## Calculated values of net spin moment per atom and formation energy for crystals of three elements

The following table contains calculated net spin moment per atom and formation energy for 12 crystals of three elements. The calculations were done with PBEsol in VASP.

<table>
<tr><th>crystal</th><th>structure</th><th>net moment per atom (μB)</th><th>formation energy (eV/atom)</th></tr>
<tr><td>TiVO4</td><td>Pmmm</td><td>0.167</td><td>-2.78</td></tr>
<tr><td>Cr3Fe2O8</td><td>R3m</td><td>0.368</td><td>-1.68</td></tr>
<tr><td>In2NiF4</td><td>I4/mmm</td><td>0.286</td><td>-1.58</td></tr>
<tr><td>Ti2CrN3</td><td>Immm</td><td>0.304</td><td>-1.50</td></tr>
<tr><td>Rb2CoSe2</td><td>Ibam</td><td>0.600</td><td>-0.69</td></tr>
<tr><td>MnW2B2</td><td>P4/mbm</td><td>0.388</td><td>-0.46</td></tr>
<tr><td>NbCrC2</td><td>P4/mmm</td><td>0.425</td><td>-0.16</td></tr>
<tr><td>Fe5Ni4Pt</td><td>P4/mmm</td><td>1.603</td><td>-0.05</td></tr>
<tr><td>V2Ga3As3</td><td>R32</td><td>0.172</td><td>-0.04</td></tr>
<tr><td>Fe4Co3Ni</td><td>Pmm2</td><td>1.892</td><td>0.07</td></tr>
<tr><td>Mn2Fe2Co</td><td>C2/m</td><td>1.608</td><td>0.08</td></tr>
<tr><td>Co2NiAg</td><td>P3m1</td><td>0.957</td><td>0.27</td></tr>
</table>

- As a rule, though with some exceptions, I find a higher formation energy for crystals whose net spin moment per atom is larger.
- The tendency does not hold for Rb2CoSe2 and V2Ga3As3. The net spin moment per atom of Rb2CoSe2 is larger (0.600 μB, against 0.172 μB for V2Ga3As3). Its formation energy is lower (-0.69 eV/atom, against -0.04 eV/atom).
- The comparison of Fe4Co3Ni with Co2NiAg gives another exception. The net spin moment per atom of Fe4Co3Ni, 1.892 μB, is larger than the 0.957 μB of Co2NiAg, whereas the formation energy of Fe4Co3Ni, 0.07 eV/atom, is lower than the 0.27 eV/atom of Co2NiAg.
- The mean net spin moment per atom is 1.368 μB among the 4 crystals that contain iron and 0.412 μB among the others.